The table below lists the effective hole mass, effective electron mass and minimum direct gap of 13 crystals of three elements, all calculated with PBEsol in FLEUR. Before these calculations, all structures were relaxed with r2SCAN.

| crystal | hole mass (mₑ) | electron mass (mₑ) | minimum direct gap (eV) |
|---|---|---|---|
| InAlSb2 (P3m1) | 0.1 | 0.031 | 0.3 |
| KSnP (P6_3mc) | 0.4 | 0.130 | 0.8 |
| SrMgSe2 (P4/mmm) | 0.3 | 0.113 | 0.8 |
| SrCu2S2 (I4/mmm) | 1.4 | 0.217 | 1.1 |
| ScIn2N3 (Immm) | 0.4 | 0.127 | 1.2 |
| TaIrGe (half-Heusler) | 0.7 | 0.267 | 1.6 |
| YGaN2 (P-4m2) | 1.4 | 0.214 | 1.7 |
| HfSnO3 (cubic perovskite) | 0.4 | 0.240 | 1.7 |
| La2Se2S (P-3m1) | 0.4 | 0.565 | 1.7 |
| ScAlO3 (P4/mbm) | 0.7 | 0.774 | 2.3 |
| RbICl2 (R-3m) | 1.3 | 0.899 | 2.4 |
| Ca2ZnO3 (P-3m1) | 0.9 | 0.371 | 3.2 |
| LiAlC (half-Heusler) | 0.4 | 0.265 | 3.4 |

As a rule of thumb for this table, a larger effective electron mass goes along with a larger minimum direct gap, though not in every case. La2Se2S and LiAlC break the pattern: La2Se2S has the larger effective electron mass of the two (0.565 mₑ versus 0.265 mₑ), and still its minimum direct gap (1.7 eV) is smaller than that of LiAlC (3.4 eV).